# Crystals that contain cadmium and their calculated minimum optical phonon frequency and Debye temperature

Calculations with SevenNet-0 in SevenNet 0.13.0 have given us the minimum optical phonon frequency and Debye temperature of 15 crystals that contain cadmium, which are set out in the table below.

```
crystal,structure,min. optical phonon at Γ (cm⁻¹),elastic Debye temperature (K)
Cd3HgSeS3,P3m1,25,177
Cd5TeSe2S2,I-4m2,30,170
Cd2SbBr,P3m1,31,113
MgZnCd2Se4,R3m,31,207
MgZnCd2O4,R3m,42,308
CdPbTeSe,R3m,47,153
YCdPd,P-62m,49,153
Mg3Zn3Cd2O8,Cm,51,363
ZnCd2O3,P-6m2,53,271
CdSi2SnO6,C2/c,57,390
CaZn6CdS8,P-42m,61,281
ZnIn4CdO8,F-43m,69,355
Mg3Zn2CdO6,Cm,72,416
MgZn2CdO4,Cm,74,361
Cd2Co6CN,P4/mmm,91,406
```

The minimum optical phonon frequency ranges from 25 cm⁻¹ for Cd3HgSeS3 up to 91 cm⁻¹ for Cd2Co6CN. In most cases, the crystals whose minimum optical phonon frequency is higher are also those whose Debye temperature is higher. Against this trend, YCdPd combines a higher minimum optical phonon frequency than MgZnCd2Se4 (49 cm⁻¹ versus 31 cm⁻¹) with a Debye temperature that is lower (153 K versus 207 K). Taking the mean minimum optical phonon frequency separately, we obtain 33 cm⁻¹ for the 4 crystals that contain selenium and 59 cm⁻¹ for all others.